## Crystals that contain oxygen: density and band gap

Below are the density and band gap of 10 crystals that contain oxygen. All values come from PBE calculations run in VASP.

| crystal | structure | density (g/cm³) | band gap (eV) |
|---|---|---|---|
| VO2 | rutile | 4.6 | 0.00 |
| Ba2SeO | P4/mmm | 5.0 | 1.48 |
| Sr2ZrNbO6 | P4/mmm | 5.4 | 0.00 |
| Mn2ZnCd3O6 | Cm | 5.6 | 0.00 |
| NaLaSn2O6 | Fm-3m | 6.1 | 1.30 |
| SnCO4 | P4/nbm | 6.1 | 0.00 |
| KBiO3 | cubic perovskite | 6.3 | 0.00 |
| CaEuHfTiO6 | F-43m | 6.6 | 0.00 |
| RhO2 | rutile | 7.0 | 0.00 |
| Ba2Ta2O7 | Imma | 7.5 | 2.98 |

In this table there is no clear relation between the density and the band gap. The highest density in the table belongs to Ba2Ta2O7 (7.5 g/cm³), and the lowest to VO2 (4.6 g/cm³).